## Crystals of space group C2/m: formation energy, Poisson's ratio and Young's modulus

Below are formation energy, Poisson's ratio and Young's modulus of 6 crystals of space group C2/m, all computed with r2SCAN in the unnamed code.

| crystal | formation energy (eV/atom) | Poisson's ratio | Young's modulus (GPa) |
|---|---|---|---|
| Sc3AlN4 | -1.92 | 0.208 | 386.6 |
| Mg6TeSe5 | -1.36 | 0.219 | 105.2 |
| Ca2Mg4TeS5 | -1.78 | 0.233 | 105.1 |
| MnRu5Sn6 | -0.09 | 0.297 | 170.8 |
| CdPbS2 | -0.70 | 0.309 | 74.2 |
| Ta4NbMo | -0.06 | 0.355 | 179.8 |

The formation energy is highest for Ta4NbMo, at -0.06 eV/atom, and lowest for Sc3AlN4, at -1.92 eV/atom. As Poisson's ratio rises, formation energy mostly rises too. Ca2Mg4TeS5 and Mg6TeSe5 break the pattern. The Poisson's ratio of Ca2Mg4TeS5 is higher (0.233 against 0.219), but its formation energy is lower (-1.78 eV/atom against -1.36 eV/atom).